For 7 films with (11-20) faces, the minimum direct gap, ionisation energy and electron affinity were calculated with WC, using SIESTA 5.4.2. The values are given in the table below. The geometries were taken from an earlier relaxation with PBEsol.

| crystal | crystal structure | film | minimum direct gap (eV) | ionisation energy (eV) | electron affinity (eV) |
|---|---|---|---|---|---|
| ScAlN2(11-20) | P3m1 | 10.0 Å | 2.4 | 4.10 | 1.7 |
| Li3AgPCl(11-20) | R3m | 7.1 Å | 1.9 | 4.26 | 2.4 |
| InBSbP(11-20) | P3m1 | 7.8 Å | 1.0 | 4.68 | 3.8 |
| AlGaPN(11-20) | P3m1 | 7.0 Å | 1.1 | 5.22 | 4.1 |
| Al4GaAs2P3(11-20) | R3m | 5.9 Å | 0.3 | 5.33 | 5.1 |
| AlAs(11-20) | wurtzite | 12.0 Å | 1.6 | 5.36 | 3.8 |
| GaN(11-20) | wurtzite | 14.3 Å | 1.9 | 5.86 | 4.0 |

The largest minimum direct gap in the table is found for ScAlN2(11-20) (2.4 eV), the smallest for Al4GaAs2P3(11-20) (0.3 eV). Crystals with a larger electron affinity mostly have a smaller minimum direct gap. An exception is found in GaN(11-20) and InBSbP(11-20): GaN(11-20) has the larger electron affinity of the two (4.0 eV against 3.8 eV), yet its minimum direct gap is larger than that of InBSbP(11-20) (1.9 eV against 1.0 eV). A mean minimum direct gap of 1.1 eV is found for the 4 crystals that contain phosphorus, compared with 2.0 eV for the rest.